The table lists volumes per atom for 9 crystals of space group P3m1, calculated with PBE in VASP 6.6.1. The mean atomic mass column comes from the chemical formula, not from the calculations.

```
crystal,mean atomic mass (u),volume per atom (Å³)
Al3In2BN6,33.8,11.6
Si2Ge3Sn7,92.1,30.4
Ca5Al4NiP5,34.8,22.1
Li4S3O,17.5,14.6
BeCdTeSe,82.0,26.1
Zn5CuTe6,96.3,28.9
NbMo7N8,54.8,10.2
Si5Sn3,62.1,25.6
TaSiSnC,84.9,16.3
```

Volume per atom ranges from 10.2 Å³ for NbMo7N8 to 30.4 Å³ for Si2Ge3Sn7. As a rule, the mean atomic mass is higher in crystals whose volume per atom is larger. Li4S3O and NbMo7N8 break the pattern. Volume per atom: 14.6 Å³ for Li4S3O, 10.2 Å³ for NbMo7N8. Mean atomic mass: 17.5 u for Li4S3O, 54.8 u for NbMo7N8, so the mean atomic mass of Li4S3O is lower.